## Crystals of space group P2/m: calculated effective hole mass and mean nearest-neighbour distance

We used VASP with r2SCAN+D3(BJ) to calculate the effective hole mass and mean nearest-neighbour distance of 13 crystals of space group P2/m, and the table summarizes what came out.

```
crystal     hole mass (mₑ)  mean nearest-neighbour distance (Å)
Hf3TiS8                0.7                                 2.49
BiSbTeSe2              0.3                                 2.88
Bi4Te4SeS              0.2                                 3.03
TiPtS4                 0.6                                 2.40
ZrSn3S8                0.6                                 2.56
HfPtSe4                0.4                                 2.56
ZnCdH4O4               1.2                                 1.21
ZrPtS4                 0.6                                 2.45
ZrPtSn2Se8             0.5                                 2.60
BiSbTe3                0.1                                 3.05
HfPtS4                 0.7                                 2.44
PtSnSe2S2              0.5                                 2.47
Ga4TeSe3               0.3                                 2.47
```

The largest mean nearest-neighbour distance in the table belongs to BiSbTe3, at 3.05 Å, while ZnCdH4O4 has the smallest, at 1.21 Å. The effective hole mass and the mean nearest-neighbour distance broadly move in opposite directions: a larger effective hole mass usually comes with a smaller mean nearest-neighbour distance.

A counterexample is ZrSn3S8, whose effective hole mass (0.6 mₑ) is larger than that of Ga4TeSe3 (0.3 mₑ) but whose mean nearest-neighbour distance (2.56 Å) is larger than the value for Ga4TeSe3 (2.47 Å). Along TiPtS4 2.40 Å, ZrPtS4 2.45 Å, HfPtS4 2.44 Å, with only one element changing down its group, the mean nearest-neighbour distance shows no monotonic trend.